We calculated the density of states near the Fermi level, density and mean nearest-neighbour distance of 9 crystals of two elements with r2SCAN+rVV10, using the unnamed plane-wave code, and collected the results in the table below. No calculation was needed for the mean atomic mass. It is fixed by each formula.

```json
[
  {"crystal": "MoP2 (Cmc2_1)", "DOS within 0.2 eV of the Fermi level (states/eV per atom)": 0.159, "density (g/cm³)": 5.96, "mean atomic mass (u)": 52.63, "mean nearest-neighbour distance (Å)": 2.26},
  {"crystal": "NiSi (Pmmn)", "DOS within 0.2 eV of the Fermi level (states/eV per atom)": 0.256, "density (g/cm³)": 6.40, "mean atomic mass (u)": 43.39, "mean nearest-neighbour distance (Å)": 2.33},
  {"crystal": "MoN (NiAs type)", "DOS within 0.2 eV of the Fermi level (states/eV per atom)": 0.453, "density (g/cm³)": 9.22, "mean atomic mass (u)": 54.98, "mean nearest-neighbour distance (Å)": 2.17},
  {"crystal": "Pt4Mo (I4/m)", "DOS within 0.2 eV of the Fermi level (states/eV per atom)": 0.863, "density (g/cm³)": 19.36, "mean atomic mass (u)": 175.25, "mean nearest-neighbour distance (Å)": 2.74},
  {"crystal": "SbO (Pm-3m)", "DOS within 0.2 eV of the Fermi level (states/eV per atom)": 0.212, "density (g/cm³)": 6.97, "mean atomic mass (u)": 68.88, "mean nearest-neighbour distance (Å)": 2.31},
  {"crystal": "Ni4W (I4/m)", "DOS within 0.2 eV of the Fermi level (states/eV per atom)": 0.865, "density (g/cm³)": 12.36, "mean atomic mass (u)": 83.72, "mean nearest-neighbour distance (Å)": 2.50},
  {"crystal": "TaCu5 (C2/m)", "DOS within 0.2 eV of the Fermi level (states/eV per atom)": 0.356, "density (g/cm³)": 11.03, "mean atomic mass (u)": 83.11, "mean nearest-neighbour distance (Å)": 2.51},
  {"crystal": "Si5Pb3 (Pmm2)", "DOS within 0.2 eV of the Fermi level (states/eV per atom)": 0.207, "density (g/cm³)": 5.96, "mean atomic mass (u)": 95.25, "mean nearest-neighbour distance (Å)": 2.49},
  {"crystal": "Mn2N (P-31m)", "DOS within 0.2 eV of the Fermi level (states/eV per atom)": 0.384, "density (g/cm³)": 6.94, "mean atomic mass (u)": 41.29, "mean nearest-neighbour distance (Å)": 1.95}
]
```

The density mostly goes up with the density of states near the Fermi level. NiSi and SbO go against this. NiSi has the higher density of states near the Fermi level (0.256 states/eV per atom against 0.212 states/eV per atom), yet its density is lower (6.40 g/cm³ against 6.97 g/cm³). Of all entries, Ni4W has the highest density of states near the Fermi level (0.865 states/eV per atom) and MoP2 the lowest density of states near the Fermi level (0.159 states/eV per atom).